## Platinum vacancies: outward shift of the neighbours, maximum shift of a host atom and defect formation energy

The table lists 6 platinum vacancies. For each crystal it gives the outward shift of the neighbours, maximum shift of a host atom and defect formation energy. All values were calculated with PBE in VASP.

| crystal | crystal structure | defect | mean outward shift of neighbours (Å) | max. shift of a host atom (Å) | defect formation energy (eV) |
|---|---|---|---|---|---|
| NiPtSi | I-4m2 | Pt vacancy, cell of 23 atoms | −0.114 | 0.1 | 2.46 |
| ZrPtSi | Pnma | Pt vacancy, cell of 23 atoms | −0.082 | 0.1 | 3.05 |
| PtTe2 | CdI2 type | Pt vacancy, cell of 26 atoms | 0.039 | 0.0 | 1.95 |
| NaPt2 | cubic Laves | Pt vacancy, cell of 23 atoms | 0.060 | 0.1 | 1.65 |
| PtIrSi2 | P2_1/m | Pt vacancy, cell of 31 atoms | −0.045 | 0.1 | 2.56 |
| TiPtSi | I-4m2 | Pt vacancy, −0.8% biaxial strain in the (001) plane, cell of 23 atoms | −0.138 | 0.3 | 3.32 |

The Pt vacancy in TiPtSi has the highest defect formation energy in the table, at 3.32 eV. The Pt vacancy in NaPt2 has the lowest, at 1.65 eV. The outward shift of the neighbours mostly falls as the defect formation energy grows. A few crystals may break this pattern. Compare the Pt vacancy in ZrPtSi with the Pt vacancy in NiPtSi. The defect formation energy is higher for the Pt vacancy in ZrPtSi, at 3.05 eV against 2.46 eV. The outward shift of the neighbours of the Pt vacancy in ZrPtSi, −0.082 Å, is nevertheless larger than that of the Pt vacancy in NiPtSi, −0.114 Å. We treat neutral defects only. Atoms are exchanged with the pure elements in the energies given.